Maximum atomic spin moment and maximum gap near the Fermi level of lutetium-doped crystals

For each of 6 lutetium-doped crystals, the table gives maximum atomic spin moment and maximum gap near the Fermi level. These are PBEsol results obtained with VASP.

```json
[
  {"crystal": "Zr3GeO8", "crystal structure": "I-42m", "defect": "Lu-doped, cell of 24 atoms", "max. spin moment of an atom (μB)": 0.1, "max. gap near the Fermi level (eV)": 3.97},
  {"crystal": "ZrO2", "crystal structure": "P4_2/nmc", "defect": "Lu-doped, cell of 24 atoms", "max. spin moment of an atom (μB)": 0.1, "max. gap near the Fermi level (eV)": 3.88},
  {"crystal": "Ba2HfO4", "crystal structure": "I4/mmm", "defect": "Lu-doped, cell of 35 atoms", "max. spin moment of an atom (μB)": 0.2, "max. gap near the Fermi level (eV)": 3.33},
  {"crystal": "BaO2", "crystal structure": "I4/mmm", "defect": "Lu-doped, cell of 24 atoms", "max. spin moment of an atom (μB)": 0.4, "max. gap near the Fermi level (eV)": 1.97},
  {"crystal": "CaPdF6", "crystal structure": "R-3", "defect": "Lu-doped, cell of 32 atoms", "max. spin moment of an atom (μB)": 0.2, "max. gap near the Fermi level (eV)": 1.30},
  {"crystal": "BaLa2MnS5", "crystal structure": "I4/mcm", "defect": "Lu-doped, cell of 36 atoms", "max. spin moment of an atom (μB)": 3.9, "max. gap near the Fermi level (eV)": 0.21}
]
```

- The maximum gap near the Fermi level of Lu-doped Zr3GeO8, 3.97 eV, is the largest in the table. That of Lu-doped BaLa2MnS5, 0.21 eV, is the smallest.
- As a tendency, maximum gap near the Fermi level is smaller in crystals whose maximum atomic spin moment is larger.
- Lu-doped BaO2 and Lu-doped CaPdF6 depart from this. The maximum atomic spin moment of Lu-doped BaO2 is larger (0.4 μB against 0.2 μB), but its maximum gap near the Fermi level is larger (1.97 eV against 1.30 eV).